Here are 16 point defects in crystals that contain tellurium, each with its maximum gap near the Fermi level, change in volume per atom and distance to the site's neighbours as calculated using PBE in the unnamed plane-wave code.

```
crystal        crystal structure                                                               defect  max. gap near the Fermi level (eV)  change in volume (%)  mean distance to neighbours (Å)
Cs2MnTe2                    C2/c                                           Ba-doped, cell of 30 atoms                                1.63                  −2.1                             3.88
TlBiTe2                     R-3m                                           Ca-doped, cell of 28 atoms                                0.65                  −1.0                             3.30
GeSb2Te4                     R3m                                            I-doped, cell of 28 atoms                                0.23                   2.9                             3.23
KBiTe2                      R-3m  P-doped, −0.8% biaxial strain in the (0001) plane, cell of 28 atoms                                1.07                  −0.5                             3.17
Ge3PbTe2SeS                   Pm                                           Br-doped, cell of 32 atoms                                0.46                   1.0                             3.15
Pb6Te2SeS3                  P2/m                                           Ag-doped, cell of 24 atoms                                0.50                  −1.4                             3.11
Pb3TeSeS                    P3m1                                           Al-doped, cell of 24 atoms                                0.70                  −1.2                             2.85
Mg2ZnCd4HgTe8               Imm2                                                             12.5% Sb                                0.34                  −0.3                             2.77
TeSe5                         P1                                           Bi-doped, cell of 30 atoms                                0.48                  −1.7                             2.76
GaInHgTe4                    I-4                                           Ge-doped, cell of 35 atoms                                0.36                  −0.7                             2.75
CdHg2Te3                      C2                                                             8.33% Cl                                0.44                  −3.3                             2.73
ZnTe                 zinc blende                                                             12.5% Al                                0.90                   2.8                             2.73
Cd2TeSe                    P-4m2                                           Ga-doped, cell of 32 atoms                                0.24                  −0.2                             2.69
B2Te5                       I4/m                                           Si-doped, cell of 28 atoms                                0.66                   1.4                             2.56
TeSe                          C2                                            P-doped, cell of 36 atoms                                0.25                  −2.2                             2.31
Li2ZrTeO6                     R3                                           Hg-doped, cell of 40 atoms                                2.33                   4.3                             2.18
```

Knowing the change in volume per atom of a crystal in this table tells one little about its distance to the site's neighbours. Hg-doped Li2ZrTeO6 has the largest change in volume per atom in the table, 4.3 %, and CdHg2Te3 with 8.33% Cl the smallest change in volume per atom, −3.3 %.